Calculated band gaps of crystals that contain boron

The band gaps in this table were calculated for 15 crystals that contain boron with SCAN. The calculations were run in GPAW. Before these calculations, the structures were relaxed with PBEsol. The mean atomic mass is included for comparison. It follows from the formula and was not calculated.

| crystal | structure | band gap (eV) | mean atomic mass (u) |
|---|---|---|---|
| BP | zinc blende | 1.51 | 20.89 |
| Al2BSbP2 | P3m1 | 1.03 | 41.41 |
| Al2BSbAs2 | P3m1 | 0.00 | 56.06 |
| BC2N | Pmm2 | 2.06 | 12.21 |
| GaInBP3 | P3m1 | 0.47 | 48.05 |
| BSb | zinc blende | 0.90 | 66.28 |
| Al2BSb3 | P3m1 | 0.00 | 71.68 |
| HgSiB2C | Pmn2_1 | 0.00 | 52.46 |
| Al2GaB3N6 | P31m | 4.48 | 20.01 |
| InBP2 | P-4m2 | 0.32 | 46.89 |
| In2BP3 | I-4m2 | 0.50 | 55.56 |
| GaInBSb3 | P3m1 | 0.00 | 93.44 |
| Al2BP3 | P3m1 | 1.28 | 26.28 |
| Al2BAs3 | P3m1 | 0.67 | 48.26 |
| Li3BN2 | I4_1/amd | 3.81 | 9.94 |

As a rule, though with some exceptions, the crystals with the larger band gaps have the lower mean atomic masses. For BSb (band gap 0.90 eV, mean atomic mass 66.28 u) and InBP2 (band gap 0.32 eV, mean atomic mass 46.89 u), the tendency fails: the larger band gap belongs to BSb, yet its mean atomic mass is higher. Averaged over the 3 crystals that contain nitrogen, the band gap is 3.45 eV, compared with 0.56 eV for the rest. The series Al2BP3 1.28 eV, Al2BAs3 0.67 eV, Al2BSb3 0.00 eV replaces one element by the next heavier one in its group, and the band gap decreases each time.

These results do not establish that every crystal listed can be made. Some of them are known only from calculations.